Computed values for point defects in crystals that contain oxygen: distance to the site's neighbours and change in volume per atom

Below, 11 point defects in crystals that contain oxygen are compared by their distance to the site's neighbours and change in volume per atom, each calculated with SOGGA as implemented in VASP 6.6.1.

```
crystal    crystal structure                      defect  mean distance to neighbours (Å)  change in volume (%)
CaV2O6                  C2/m   S-doped, cell of 54 atoms                           2.0588                  2.28
HfO2                P4_2/nmc                     12.5% W                           2.0124                 −1.39
ZrO2                  P2_1/c  Ni-doped, cell of 24 atoms                           2.0786                 −2.04
HfNb3O6                  R-3  Lu-doped, cell of 40 atoms                           2.1753                  0.71
CaCuO2                P4/mmm  Sc-doped, cell of 32 atoms                           2.3044                 −1.21
NiO                     R-3m  Si-doped, cell of 28 atoms                           1.8069                  0.85
MgMoO4                  P2/c  Ta-doped, cell of 24 atoms                           1.9216                  1.36
Ti2O               CdI2 type                     11.1% N                           2.0675                  0.20
Zn4GeSnO8              F-43m  Cd-doped, cell of 28 atoms                           2.2441                  2.52
SrTiO3                I4/mcm   C-doped, cell of 40 atoms                           2.0540                  1.47
TiO2                P4_2/mnm  Sn-doped, cell of 24 atoms                           2.0486                  2.29
```

For these crystals, the change in volume per atom and the distance to the site's neighbours appear to vary independently of each other. Of all entries, Cd-doped Zn4GeSnO8 shows the largest change in volume per atom, 2.52 %, and Ni-doped ZrO2 the smallest, −2.04 %.